Properties of films that contain zirconium: mean nearest-neighbour distance, surface energy, density of states near the Fermi level and work function

The following entries cover 13 films that contain zirconium. Their mean nearest-neighbour distance, surface energy, density of states near the Fermi level and work function are calculated values, obtained with PBE in Quantum ESPRESSO.

| crystal | crystal structure | film | mean nearest-neighbour distance (Å) | surface energy (J/m²) | DOS within 0.2 eV of the Fermi level (states/eV per atom) | work function (eV) |
|---|---|---|---|---|---|---|
| ZrTiSi2(100) | Pmn2_1 | 5.6 Å | 2.5025 | 1.82 | 0.5 | 3.871 |
| ZrHfN2(001) | I4_1/amd | 9.1 Å | 2.2112 | 1.48 | 0.4 | 2.148 |
| Zr2HfN3(110) | I4/mmm | 6.9 Å | 2.2133 | 1.40 | 0.4 | 2.236 |
| ZrHfSi2(010) | P2_1/m | 5.7 Å | 2.5472 | 1.80 | 0.4 | 3.764 |
| ZrBrCl(100) | P4/nmm | 7.0 Å | 2.6057 | 0.06 | 0.8 | 3.275 |
| ZrTiN2(100) | C2/m | 6.7 Å | 2.1267 | 1.26 | 0.4 | 2.528 |
| Zr3CN2(010) | Immm | 4.6 Å | 2.2237 | 1.54 | 0.5 | 2.416 |
| ZrNiSi2(010) | Pmn2_1 | 5.7 Å | 2.4277 | 2.01 | 0.6 | 3.438 |
| Zr2Si3Ge(100) | C2 | 4.5 Å | 2.5367 | 1.33 | 0.6 | 3.910 |
| ZrPtSi2(100) | Pmn2_1 | 4.1 Å | 2.5179 | 1.23 | 0.5 | 4.471 |
| ZrHf(11-20) | WC type | 4.8 Å | 2.9736 | 1.72 | 1.3 | 3.325 |
| Zr2HfCN2(110) | I4mm | 9.2 Å | 2.2058 | 1.40 | 0.2 | 2.557 |
| ZrGe(010) | Pnma | 7.9 Å | 2.6554 | 1.49 | 0.5 | 3.505 |

- In this table the largest mean nearest-neighbour distance belongs to ZrHf(11-20) (2.9736 Å) and the smallest to ZrTiN2(100) (2.1267 Å).
- Crystals with a larger mean nearest-neighbour distance tend to have a higher density of states near the Fermi level as well, although the relation is not strict.
- One exception is ZrHfSi2(010): its mean nearest-neighbour distance of 2.5472 Å is larger than the 2.2237 Å of Zr3CN2(010), but its density of states near the Fermi level, 0.4 states/eV per atom, is lower than that of Zr3CN2(010), 0.5 states/eV per atom.
- A further exception is found in ZrGe(010) and ZrNiSi2(010). Although the mean nearest-neighbour distance of ZrGe(010) is larger, at 2.6554 Å compared with 2.4277 Å, its density of states near the Fermi level (0.5 states/eV per atom) is lower than that of ZrNiSi2(010) (0.6 states/eV per atom).